# Computed minimum direct gap and electron affinity for sheets that contain sulfur

The minimum direct gap and electron affinity of 11 sheets that contain sulfur are listed in the table below. All values were calculated with LDA in GPAW with local orbitals. The crystal structures had previously been relaxed with r2SCAN+D3(BJ).

```
crystal           form  minimum direct gap (eV)  electron affinity (eV)
Bi2S3         2 layers                      0.7                    5.42
SiS       single layer                      0.2                    4.58
MoSeS     single layer                      1.6                    4.31
WMoTe2S2  single layer                      1.3                    4.03
WS3           3 layers                      1.2                    4.78
ZrSn3S8   single layer                      1.1                    6.14
Hf2TiS6       2 layers                      0.5                    5.90
Hf2Se3S       2 layers                      0.5                    5.42
Hf2SnS6       2 layers                      1.3                    5.93
TiS3      single layer                      0.2                    5.32
ZrHfSe3S      2 layers                      0.4                    5.55
```

When the crystals are compared by minimum direct gap, no consistent pattern in the electron affinity emerges.